We look at 15 crystals of two elements in this table. The formation energy and mean nearest-neighbour distance were calculated with rSCAN, using GPAW 26.7.0. The mean atomic mass is not a calculated result. It follows from the formula.

```
crystal     structure  mean atomic mass (u)  formation energy (eV/atom)  mean nearest-neighbour distance (Å)
TiO2           P6_222                    27                       -3.18                               1.8081
Rh2P     antifluorite                    79                       -0.79                               2.3951
ZnSe         wurtzite                    72                       -0.85                               2.4482
Cu2Mo          P6/mmm                    74                        0.27                               2.4542
AlAs         wurtzite                    51                       -0.64                               2.4566
Cu2Ir       CdI2 type                   106                        0.06                               2.5545
GaIr        CsCl type                   131                       -0.46                               2.6205
In2Rh    antifluorite                   111                       -0.40                               2.7378
AuIr        CsCl type                   195                        0.67                               2.7519
PdSb        NiAs type                   114                       -0.42                               2.7604
In2Pd    antifluorite                   112                       -0.48                               2.7668
NaCl        rock salt                    29                       -2.08                               2.7968
NaBr        rock salt                    51                       -1.89                               2.9722
SnSb        NiAs type                   120                        0.07                               3.0857
AgPb3           Fm-3m                   182                        0.15                               3.3028
```

AuIr has the highest formation energy in the table, at 0.67 eV/atom. TiO2 has the lowest formation energy, at -3.18 eV/atom. Compare the formation energy with the mean atomic mass. On the whole, a higher formation energy comes with a higher mean atomic mass. Take Cu2Mo and GaIr. The formation energy of Cu2Mo is higher, 0.27 eV/atom against -0.46 eV/atom. But its mean atomic mass is lower, 74 u against 131 u. The mean formation energy is 0.09 eV/atom for the 3 crystals that contain iridium. It is -0.85 eV/atom for all the others.